### Volume per atom, maximum atomic spin moment and formation energy of crystals of space group I4/mcm

For 14 crystals of space group I4/mcm, I computed the volume per atom, maximum atomic spin moment and formation energy with VASP 6.6.1 at the PBE level, and the results are collected in the following table. The mean atomic mass follows directly from the formula and does not depend on the calculations.

| crystal | volume per atom (Å³) | max. spin moment of an atom (μB) | mean atomic mass (u) | formation energy (eV/atom) |
|---|---|---|---|---|
| SrFe4Pb2 | 20.08 | 2.47 | 103.6 | 0.211 |
| Nb9Co4Si | 15.59 | 0.00 | 78.6 | -0.219 |
| YFe9Sn4 | 15.99 | 2.42 | 76.2 | -0.015 |
| LaCr2Cu4 | 16.83 | 3.37 | 71.0 | 0.183 |
| LaFe9Ge4 | 13.96 | 2.13 | 66.6 | -0.212 |
| Ti5NiAs2 | 15.36 | 0.00 | 56.0 | -0.704 |
| Ca5CdFe2 | 29.24 | 2.36 | 53.1 | 0.095 |
| YCrCo8Si4 | 12.30 | 1.02 | 51.8 | -0.447 |
| Mn3GeC | 11.20 | 2.19 | 49.9 | -0.072 |
| Fe4CoB2P | 9.37 | 1.57 | 41.9 | -0.390 |
| Mn4CoPC2 | 9.06 | 0.00 | 41.7 | -0.041 |
| VFe4PC2 | 9.44 | 1.03 | 41.2 | -0.025 |
| Mn4CoSiB2 | 10.06 | 2.19 | 41.0 | -0.374 |
| Mn5SiB2 | 9.93 | 1.71 | 40.5 | -0.406 |

As a tendency, the formation energy and the maximum atomic spin moment rise together: the crystals whose formation energy is higher are mostly those whose maximum atomic spin moment is larger. Mn4CoPC2 does not fit this tendency: its formation energy is higher than that of Mn5SiB2 (-0.041 eV/atom against -0.406 eV/atom), yet its maximum atomic spin moment is smaller (0.00 μB against 1.71 μB). At 0.211 eV/atom, the formation energy of SrFe4Pb2 is the highest in the set. The lowest formation energy belongs to Ti5NiAs2, with -0.704 eV/atom.